Band gap, mean nearest-neighbour distance and density computed for crystals that contain caesium

The following table gives calculated band gap, mean nearest-neighbour distance and density for 8 crystals that contain caesium. The calculations used PBEsol and were carried out with SIESTA.

| crystal | structure | band gap (eV) | mean nearest-neighbour distance (Å) | density (g/cm³) |
|---|---|---|---|---|
| CsK2 | P6_3/mmc | 0.0 | 4.405 | 1.656 |
| Cs3RbIBrCl2 | P4/mmm | 4.3 | 3.513 | 3.532 |
| Cs3BrCl2 | P-3m1 | 4.7 | 3.478 | 3.560 |
| Cs2NaBiCl6 | Fm-3m | 3.6 | 2.925 | 3.738 |
| CsNaF2 | P4/mmm | 4.0 | 2.766 | 3.745 |
| CsV2P2 | I4/mmm | 0.0 | 2.609 | 4.450 |
| Cs2PbClF6 | Fm-3m | 0.0 | 2.432 | 4.696 |
| CsAgF3 | I4/mcm | 0.0 | 2.349 | 5.747 |

The mean nearest-neighbour distance ranges from 2.349 Å for CsAgF3 to 4.405 Å for CsK2. Ranking the crystals by the density gives precisely the opposite sequence to ranking them by the mean nearest-neighbour distance.